**Reading a table of outward shift of the neighbours and maximum shift of a host atom for aluminium vacancies**

We calculated the outward shift of the neighbours and maximum shift of a host atom of 9 aluminium vacancies with PET-OMat-S, running the calculations in UPET. The table gathers the results.

\begin{tabular}{lrrrr}
\hline
crystal & crystal structure & defect & mean outward shift of neighbours (Å) & max. shift of a host atom (Å) \\
\hline
Al6As5P & P3m1 & Al vacancy (site 6 of 6), cell of 47 atoms & -0.06 & 0.166 \\
TiNbAl6 & C2/m & Al vacancy (next to 8 Al, 1 Nb and 3 Ti), cell of 23 atoms & -0.03 & 0.086 \\
SrAl4 & I4/mmm & Al vacancy (5-fold site), cell of 44 atoms & -0.16 & 0.175 \\
AlSb & zinc blende & Al vacancy, cell of 31 atoms & -0.26 & 0.259 \\
AlIn2As3 & P3m1 & Al vacancy, cell of 23 atoms & -0.09 & 0.454 \\
AlIn2Sb2N & P3m1 & Al vacancy, cell of 23 atoms & 0.01 & 0.308 \\
Al5Mo & P6\_322 & Al vacancy (site 2 of 3), cell of 47 atoms & -0.04 & 0.085 \\
Al2AsP & R3m & Al vacancy (next to 4 As), cell of 31 atoms & -0.10 & 0.327 \\
AlAs & zinc blende & Al vacancy, cell of 53 atoms & -0.12 & 0.119 \\
\hline
\end{tabular}

Start by finding the ends of the range. The Al vacancy in AlIn2As3 has the largest maximum shift of a host atom in the table, 0.454 Å, and the Al vacancy in Al5Mo has the smallest maximum shift of a host atom, 0.085 Å. It is worth checking whether maximum shift of a host atom and outward shift of the neighbours are related. In this table they show no clear connection.